### Crystals that contain tantalum: calculated formation energy and density of states near the Fermi level

Calculations with rev-vdW-DF2 in VASP 6.6.1 yielded the formation energy and density of states near the Fermi level of 15 crystals that contain tantalum, which are listed below. Unlike the other columns, the mean atomic mass is determined by the formula alone and is not a result of the calculations.

```
crystal     structure  mean atomic mass (u)  formation energy (eV/atom)  DOS within 0.2 eV of the Fermi level (states/eV per atom)
TiTaSnS6           R3                 59.99                      −1.008                                                      0.207
Ti2TaNbSi4       Pmmm                 60.24                      −0.430                                                      0.471
TaNbPdS6           Cm                 63.63                      −0.985                                                      0.157
TaAl3          I4/mmm                 65.47                      −0.319                                                      0.157
TiTaPb2O6      P4/mmm                 73.92                      −2.422                                                      0.304
TaRuPb2O6        Pmm2                 79.24                      −1.813                                                      0.308
TaS2         P6_3/mmc                 81.69                      −1.195                                                      0.792
Ta2MoSe4S2       P3m1                 93.09                      −0.830                                                      0.550
TaMoSnSe6        P3m1                 96.60                      −0.448                                                      0.397
TaW3Si5            Cm                 96.99                      −0.233                                                      0.380
TaWSe2S2         P3m1                 97.81                      −0.857                                                      0.436
TaMoTe2SeS       P3m1                107.19                      −0.546                                                      0.585
TaInPI           P3m1                113.41                      −0.285                                                      0.569
TaWP2I2         P-6m2                113.42                       0.159                                                      0.827
TaReSe4         P-6m2                113.84                      −0.468                                                      0.774
```

The mean atomic mass tends to be higher where the density of states near the Fermi level is higher, although the trend is not strict. An exception is Ti2TaNbSi4: its density of states near the Fermi level (0.471 states/eV per atom) is higher than that of TaRuPb2O6 (0.308 states/eV per atom), yet its mean atomic mass (60.24 u) is lower than that of TaRuPb2O6 (79.24 u).